The table below lists the band gap, electron affinity and ionisation energy of 8 single layers, calculated with PBE in Quantum ESPRESSO. The atomic positions and cell shapes had already been relaxed with r2SCAN, not with the method used for these calculations.

```
crystal       band gap (eV)  electron affinity (eV)  ionisation energy (eV)
Ga2InTe3              1.482                    3.82                    5.30
GaInTe2               1.487                    3.85                    5.34
GaIn5Te6              1.448                    3.94                    5.39
InTe                  1.462                    3.93                    5.40
Ga3In3Te2Se4          1.440                    4.09                    5.53
ZrSeS                 0.825                    5.14                    5.96
SnSeS                 0.994                    5.19                    6.18
HfS2                  1.412                    5.02                    6.43
```

At the two ends of the electron affinity range stand SnSeS, at the top with 5.19 eV, and Ga2InTe3, at the bottom with 3.82 eV. Where the electron affinity is larger, the band gap is usually smaller. Compare GaInTe2 and Ga2InTe3. The electron affinity of GaInTe2 (3.85 eV) is larger than that of Ga2InTe3 (3.82 eV), but the band gap of GaInTe2 (1.487 eV) is larger than that of Ga2InTe3 (1.482 eV).